### Worked example: density, density of states near the Fermi level and volume per atom of crystals of space group Pm

Using PBE as implemented in CP2K, the density, density of states near the Fermi level and volume per atom were calculated for 13 crystals of space group Pm. The results are shown below. The mean atomic mass is taken from the formula, not computed in the calculations.

| crystal | density (g/cm³) | DOS within 0.2 eV of the Fermi level (states/eV per atom) | mean atomic mass (u) | volume per atom (Å³) |
|---|---|---|---|---|
| Ni2PdSi4Ge | 5.6 | 0.364 | 51.10 | 15.1 |
| Al5CuRh2 | 5.8 | 0.270 | 50.53 | 14.4 |
| Zr4Al2SbP | 6.0 | 0.351 | 71.45 | 19.8 |
| HfTi2V2Si3 | 6.4 | 0.801 | 57.55 | 15.0 |
| Ti3IrSi4 | 6.4 | 0.566 | 56.02 | 14.5 |
| Zr2CoCu | 7.4 | 0.925 | 76.23 | 17.0 |
| Ti2Ta2Si3Ge | 8.1 | 0.482 | 76.81 | 15.8 |
| Hf2NbNiSi4 | 8.2 | 0.439 | 77.61 | 15.7 |
| CoNi2PdGe4 | 8.2 | 0.346 | 71.66 | 14.4 |
| NiPd2PtSi4 | 8.3 | 0.282 | 72.37 | 14.5 |
| CoNi2AuGe4 | 9.2 | 0.380 | 82.98 | 14.9 |
| TaCo3Ru3Mo | 11.8 | 0.923 | 94.61 | 13.3 |
| Pt3IrGe4 | 13.3 | 0.320 | 133.50 | 16.7 |

Of the crystals in the table, Pt3IrGe4 has the highest density, 13.3 g/cm³, and Ni2PdSi4Ge the lowest, 5.6 g/cm³. Crystals with a higher density mostly have a higher mean atomic mass as well. A case that runs against it is CoNi2PdGe4, whose density of 8.2 g/cm³ exceeds the 7.4 g/cm³ of Zr2CoCu, while its mean atomic mass of 71.66 u is lower than the value for Zr2CoCu, 76.23 u. Why is Zr2CoCu less dense than CoNi2PdGe4 when its atoms are heavier? Its atoms take up more room, 17.0 Å³ against 14.4 Å³ per atom, and that accounts for the difference.